Calculated density, formation energy, maximum atomic spin moment and volume per atom of crystals of space group I4/mmm

I calculated the density, formation energy, maximum atomic spin moment and volume per atom of 7 crystals of space group I4/mmm with PBEsol, using VASP, and collect the results in the table below.

```json
[
  {"crystal": "Ni2Cu2Rh", "density (g/cm³)": 10.0, "formation energy (eV/atom)": 0.095, "max. spin moment of an atom (μB)": 0.52, "volume per atom (Å³)": 11.5},
  {"crystal": "Co4Pd", "density (g/cm³)": 10.1, "formation energy (eV/atom)": 0.059, "max. spin moment of an atom (μB)": 1.71, "volume per atom (Å³)": 11.3},
  {"crystal": "Ni3Cu4", "density (g/cm³)": 9.4, "formation energy (eV/atom)": 0.014, "max. spin moment of an atom (μB)": 0.39, "volume per atom (Å³)": 10.9},
  {"crystal": "RuGe2", "density (g/cm³)": 9.2, "formation energy (eV/atom)": -0.019, "max. spin moment of an atom (μB)": 0.22, "volume per atom (Å³)": 14.8},
  {"crystal": "MnBe12", "density (g/cm³)": 2.6, "formation energy (eV/atom)": -0.056, "max. spin moment of an atom (μB)": 1.61, "volume per atom (Å³)": 8.0},
  {"crystal": "Gd2CuO4", "density (g/cm³)": 8.4, "formation energy (eV/atom)": -2.750, "max. spin moment of an atom (μB)": 6.77, "volume per atom (Å³)": 12.5},
  {"crystal": "Pr2NiO4", "density (g/cm³)": 7.7, "formation energy (eV/atom)": -2.804, "max. spin moment of an atom (μB)": 1.62, "volume per atom (Å³)": 12.5}
]
```

- Crystals with a higher density tend to have a higher formation energy as well, although the trend is not strict.
- An exception is Co4Pd: its density of 10.1 g/cm³ is higher than that of Ni2Cu2Rh (10.0 g/cm³), but its formation energy is lower, 0.059 eV/atom compared with 0.095 eV/atom.
- In this set, the formation energy is highest for Ni2Cu2Rh and lowest for Pr2NiO4, at 0.095 eV/atom and -2.804 eV/atom respectively.